**A table of crystals of space group I-4m2 that contain nitrogen with their densities of states near the Fermi level**

Calculations with r2SCAN+SOC in the unnamed code give the densities of states near the Fermi level for the 9 crystals of space group I-4m2 that contain nitrogen in the table below. The atomic positions and cell shapes come from an earlier relaxation with r2SCAN. Unlike the other columns, the mean atomic mass needs no calculation of this kind, since the formula alone fixes it.

```
crystal    mean atomic mass (u)  DOS within 0.2 eV of the Fermi level (states/eV per atom)
VRuN                      55.34                                                       0.79
TiAlN                     29.62                                                       0.60
ZrHfW2N4                  86.68                                                       0.51
TiMoN                     52.61                                                       0.46
RuWN                      99.64                                                       0.72
TiTa2NbN4                 69.84                                                       0.45
TiSiN                     29.99                                                       0.70
ZrHfTi2N4                 52.68                                                       0.39
RuMoN                     70.34                                                       0.79
```

We find no clear connection between the mean atomic mass and the density of states near the Fermi level of these crystals. The mean density of states near the Fermi level is 0.77 states/eV per atom for the 3 crystals that contain ruthenium and 0.52 states/eV per atom for all the others. The mean atomic mass hardly differs between TiTa2NbN4 (69.84 u) and RuMoN (70.34 u). Their densities of states near the Fermi level, however, are quite different, 0.45 states/eV per atom against 0.79 states/eV per atom.